This table gives the work function and density of states near the Fermi level of 6 films that contain palladium. The values come from LDA calculations run in SIESTA. Atomic positions and cells were relaxed beforehand with PBEsol.

| crystal | crystal structure | film | work function (eV) | DOS within 0.2 eV of the Fermi level (states/eV per atom) |
|---|---|---|---|---|
| NiPdSi2(010) | Pmc2_1 | 17.5 Å | 4.50 | 0.41 |
| Pd3P(010) | Pnma | 11.1 Å | 4.59 | 0.35 |
| FePd(11-20) | R-3m | 5.4 Å | 4.62 | 0.90 |
| PdPtSiGe(010) | P2_1/m | 7.2 Å | 4.84 | 0.36 |
| MnPdTe2(10-10) | P-3m1 | 3.6 Å | 4.88 | 0.66 |
| PdSi(100) | Pnma | 11.1 Å | 4.98 | 0.36 |

The largest value of the density of states near the Fermi level is 0.90 states/eV per atom, for FePd(11-20). The smallest is 0.35 states/eV per atom, for Pd3P(010). Knowing the density of states near the Fermi level of a crystal here gives no clear hint about its work function. For the 3 crystals that contain silicon, the density of states near the Fermi level averages 0.38 states/eV per atom. For all others it averages 0.64 states/eV per atom.